Table of minimum direct gaps for crystals of space group P2

Calculations with PBE0@PBE, performed in GPAW, provide the minimum direct gaps of the 9 crystals of space group P2 tabulated below. The geometries were not optimized with the present method. They had been relaxed with PBEsol in advance. Unlike the other columns, the mean atomic mass is derived from the formula alone and not from the calculations.

| crystal | minimum direct gap (eV) | mean atomic mass (u) |
|---|---|---|
| CdHgW2O8 | 4.852 | 67 |
| LaYTa2O8 | 6.806 | 60 |
| ZnCdW2O8 | 5.463 | 56 |
| K6BiSbO8 | 3.546 | 43 |
| ZnCdMo2O8 | 4.760 | 41 |
| Na6BiSbO8 | 3.631 | 37 |
| Na6WSnO8 | 5.227 | 36 |
| SnSiO4 | 4.731 | 35 |
| Li6NbAsO8 | 6.069 | 21 |

The largest minimum direct gap in the table belongs to LaYTa2O8 (6.806 eV), whereas the smallest minimum direct gap is found for K6BiSbO8 (3.546 eV). No clear relation between mean atomic mass and minimum direct gap can be seen in this table.